Computed density of states near the Fermi level, formation energy and volume per atom for crystals of space group R3m that contain nitrogen

The table lists density of states near the Fermi level, formation energy and volume per atom for 10 crystals of space group R3m that contain nitrogen, all computed with PBEsol in VASP.

\begin{tabular}{lrrr}
\hline
crystal & DOS within 0.2 eV of the Fermi level (states/eV per atom) & formation energy (eV/atom) & volume per atom (Å³) \\
\hline
Hf4TiCN4 & 0.31 & -1.783 & 11.13 \\
ZrTi2Nb2N5 & 0.43 & -1.641 & 10.28 \\
ZrTi3MoN5 & 0.39 & -1.607 & 9.89 \\
Ti3V2CN4 & 0.49 & -1.492 & 9.04 \\
Hf2Nb2N3 & 0.54 & -1.285 & 12.36 \\
Zr2VMo2N5 & 0.55 & -1.109 & 10.42 \\
TaNbCN & 0.30 & -0.949 & 10.84 \\
Al2In2AsN5 & 0.09 & -0.304 & 13.03 \\
AlIn3SbN3 & 0.31 & 0.051 & 17.87 \\
In4SbP2N & 0.12 & 0.060 & 24.74 \\
\hline
\end{tabular}

In4SbP2N tops the table in volume per atom with 24.74 Å³, while Ti3V2CN4 sits at the bottom with 9.04 Å³. A larger volume per atom usually goes with a higher formation energy. Hf4TiCN4 and Ti3V2CN4 go against this: Hf4TiCN4 has the larger volume per atom (11.13 Å³ vs 9.04 Å³), yet its formation energy is lower (-1.783 eV/atom vs -1.492 eV/atom). Another exception is Hf2Nb2N3 against TaNbCN. The volume per atom of Hf2Nb2N3 is larger, 12.36 Å³ against 10.84 Å³, but its formation energy of -1.285 eV/atom is lower than the -0.949 eV/atom of TaNbCN. For the 3 entries that contain indium, the volume per atom averages 18.55 Å³. The remaining ones average 10.57 Å³.